For 12 crystals of three elements, the formation energy, mean nearest-neighbour distance and density shown below come from calculations with MACE-MPA-0, run in MACE 0.3.16.

```
crystal   structure  formation energy (eV/atom)  mean nearest-neighbour distance (Å)  density (g/cm³)
MgHgS2         P3m1                      -0.775                                 2.51              4.8
Ti2CuAu        P4mm                      -0.298                                 2.69              9.5
Ti2TaAl6       C222                      -0.198                                 2.72              4.9
Si6Ge5Sn       P3m1                       0.048                                 2.41              4.0
LiSbSe2    I4_1/amd                      -0.642                                 2.85              5.1
ZnCoTe2      P4/mmm                       0.074                                 2.76              7.5
V6OsGe         Pm-3                      -0.337                                 2.43              8.8
PdPtGe2      P2_1/c                      -0.477                                 2.52             11.1
CeGd2O3       I-4m2                      -2.810                                 2.33              7.1
Zr3HfSe8      I-42m                      -1.065                                 2.65              6.1
ZrVCu6         Pmm2                       0.003                                 2.58              8.0
AlB2As3        P3m1                       0.022                                 2.16              4.5
```

Knowing the density of a crystal here says little about its formation energy. Looking at formation energy alone, ZnCoTe2 leads with 0.074 eV/atom, and CeGd2O3 trails with -2.810 eV/atom.